Here we compare 15 crystals that contain nickel. For each one the table gives the Poisson's ratio and bulk modulus. The values come from SevenNet-0 calculations in SevenNet.

<table>
<tr><th>crystal</th><th>Poisson's ratio</th><th>bulk modulus (GPa)</th></tr>
<tr><td>NiCu4AgSn2 (Pm)</td><td>0.41</td><td>117.7</td></tr>
<tr><td>MnFe2Ni5 (Pmmm)</td><td>0.34</td><td>143.2</td></tr>
<tr><td>Fe3Co2Ni7 (P-4m2)</td><td>0.36</td><td>162.6</td></tr>
<tr><td>TiNiSn (half-Heusler)</td><td>0.37</td><td>123.2</td></tr>
<tr><td>Nb4NiSn (P4/mcc)</td><td>0.42</td><td>171.1</td></tr>
<tr><td>NiAuPd4Sn2 (Pmmm)</td><td>0.40</td><td>139.8</td></tr>
<tr><td>Ti2FeNiO6 (R3)</td><td>0.40</td><td>130.9</td></tr>
<tr><td>Al2NiRh (P4/mmm)</td><td>0.41</td><td>177.7</td></tr>
<tr><td>FeCo2Ni (P3m1)</td><td>0.30</td><td>188.7</td></tr>
<tr><td>NiPt3S4 (Pmmm)</td><td>0.41</td><td>115.8</td></tr>
<tr><td>CoNiRu (Cm)</td><td>0.38</td><td>227.2</td></tr>
<tr><td>ZrNiO3 (R-3)</td><td>0.32</td><td>136.3</td></tr>
<tr><td>Mn2ZnNi (P4/mmm)</td><td>0.33</td><td>124.9</td></tr>
<tr><td>YNiSb (half-Heusler)</td><td>0.34</td><td>92.1</td></tr>
<tr><td>NiAu3 (Cu3Au type)</td><td>0.45</td><td>144.8</td></tr>
</table>

YNiSb shows the lowest bulk modulus, 92.1 GPa. CoNiRu shows the highest, 227.2 GPa. The bulk modulus neither rises nor falls in any clear way with the Poisson's ratio here. The mean bulk modulus is 192.8 GPa for the 3 crystals that contain cobalt and 134.8 GPa for all others.